# Table of band gap and electronic permittivity for crystals that contain nitrogen

In the unnamed code, we ran r2SCAN calculations on 10 crystals that contain nitrogen. The table holds the resulting band gap and electronic permittivity. The crystal structures were relaxed beforehand with PBE, a different method from the one used for these calculations.

| crystal | structure | band gap (eV) | electronic relative permittivity |
|---|---|---|---|
| Zr3Si3N8 | Imm2 | 1.3 | 7.1 |
| SiGe4SnN8 | R3m | 1.8 | 6.5 |
| Hf5GeN8 | Pm | 1.6 | 6.1 |
| Ge2SiN4 | R3m | 2.4 | 6.0 |
| YAlN2 | C2/m | 2.3 | 5.4 |
| Ge5SnN8 | Pm | 1.7 | 5.2 |
| ZrSi5N8 | I-4 | 3.8 | 5.1 |
| SiGe5N8 | Pm | 2.7 | 4.7 |
| ZnAl6SiN8 | Pm | 3.9 | 4.4 |
| Si5GeN8 | Pm | 4.4 | 4.2 |

With 4.4 eV, the band gap of Si5GeN8 is the largest in this table. The band gap of Zr3Si3N8, 1.3 eV, is the smallest. In most cases, the crystals whose band gap is larger are those whose electronic permittivity is lower.

One exception is Ge2SiN4, whose band gap of 2.4 eV is larger than the 1.7 eV of Ge5SnN8, whilst its electronic permittivity, 6.0, is higher than 5.2. The 7 crystals that contain silicon have a mean band gap of 2.9 eV, the others one of 1.9 eV.